Calculated effective hole mass and electronic permittivity of crystals of four elements

The table lists the effective hole mass and electronic permittivity of 9 crystals of four elements, which we calculate with PBE in VASP 6.6.1.

| crystal | hole mass (mₑ) | electronic relative permittivity |
|---|---|---|
| RbKIBr (P4/mmm) | 1.297 | 2.6 |
| Cs2KScH6 (Fm-3m) | 1.166 | 3.2 |
| ScAl2GaO6 (P-3m1) | 0.867 | 4.0 |
| Ca6SbPCl6 (P4/mmm) | 0.403 | 4.5 |
| SrZr2PbO6 (P4mm) | 0.636 | 5.3 |
| ZrTiGe2O6 (I4mm) | 0.736 | 5.6 |
| YGaPbO4 (I4mm) | 0.491 | 5.9 |
| KLaTi2O6 (Amm2) | 1.354 | 6.1 |
| Sc2Al3In3N8 (Cmm2) | 0.820 | 6.4 |

The effective hole mass ranges from 0.403 mₑ for Ca6SbPCl6 to 1.354 mₑ for KLaTi2O6. We find no clear link between effective hole mass and electronic permittivity here. For the remaining crystals the mean effective hole mass is 0.659 mₑ, while for the 3 that contain potassium it is 1.272 mₑ.